## Crystals of space group R-3m: band gap, volume per atom and density

I calculated the band gap, volume per atom and density of 6 crystals of space group R-3m with rVV10 in Quantum ESPRESSO, and the results are in the table below.

```
crystal   band gap (eV)  volume per atom (Å³)  density (g/cm³)
Al4Ni3Cu            0.0                 12.49             5.78
GaP                 0.8                 21.30             3.92
BP                  0.9                 12.01             2.89
AlP                 0.8                 21.68             2.22
InP                 0.3                 26.91             4.50
Nb4Te3              0.0                 22.30             8.03
```

There is a general tendency for the density to fall as the band gap rises, though not in every case. This does not hold for BP and AlP. Although BP has a larger band gap, 0.9 eV against 0.8 eV, its density of 2.89 g/cm³ is higher than the 2.22 g/cm³ of AlP.